Below are band gaps for 7 crystals that contain oxygen. The values were computed with PBEsol+U, using SIESTA. The crystal structures were relaxed beforehand with PBEsol. The mean atomic mass is not a calculated result. It follows from the formula.

```
crystal    structure  band gap (eV)  mean atomic mass (u)
Li4TiO4         Cmcm            5.0                    16
LaYAl2O6       I-42m            3.6                    38
Sr3Ti2O7      I4/mmm            2.4                    39
KTi2BiO6        Pmm2            3.0                    44
Hf2SiGeO8      I-4m2            4.8                    49
CdO        rock salt            0.0                    64
HfSnPb2O6     P4/mmm            2.3                    81
```

The largest band gap belongs to Li4TiO4, at 5.0 eV. The smallest belongs to CdO, at 0.0 eV. Crystals with a higher mean atomic mass mostly have a smaller band gap. Against the tendency: mean atomic mass 49 u for Hf2SiGeO8 and 39 u for Sr3Ti2O7, band gap 4.8 eV and 2.4 eV. The band gap of Hf2SiGeO8 is thus larger despite its higher mean atomic mass.